## Calculated mean nearest-neighbour distance, formation energy and density of crystals that contain silicon

Table 1 gives calculated values of mean nearest-neighbour distance, formation energy and density for 11 crystals that contain silicon. The calculations used PET-OMat-S and were run in UPET. The column of mean atomic masses is derived from the formulas, not from the calculations.

```
crystal,structure,mean nearest-neighbour distance (Å),formation energy (eV/atom),mean atomic mass (u),density (g/cm³)
NiPdPt6Si8,Cm,2.41,-0.623,97.52,10.859
LaIr2Si2,I4/mmm,2.59,-1.047,115.90,10.843
Ru3Si,Fm-3m,2.61,0.053,82.82,10.073
Ni7PtSi3Ge,Pm,2.32,-0.486,63.57,8.960
Ti2SiPb,Pmn2_1,2.59,-0.142,82.75,7.271
ZrNb3Si4,Pmm2,2.62,-0.377,60.29,6.011
NbV3Si3Ge,Pm,2.55,-0.273,50.33,5.822
Ge2SiN4,R3m,1.88,-0.288,32.77,5.667
SiGe15,P3m1,2.48,0.010,69.85,4.899
Zn3Si2GeC3S3,P31m,2.06,-0.100,38.10,4.309
Si3GeC2,I-4m2,2.01,0.157,30.15,3.723
```

Si3GeC2 shows the highest formation energy in the table, with 0.157 eV/atom. LaIr2Si2 lies at the other end, with -1.047 eV/atom. The data show a tendency for the formation energy and the density to move in opposite directions. A crystal with a higher formation energy mostly has a lower density. One exception concerns Ru3Si and Ge2SiN4. Of the two, Ru3Si has the higher formation energy, at 0.053 eV/atom compared with -0.288 eV/atom. Its density of 10.073 g/cm³ is nevertheless higher than the 5.667 g/cm³ found for Ge2SiN4.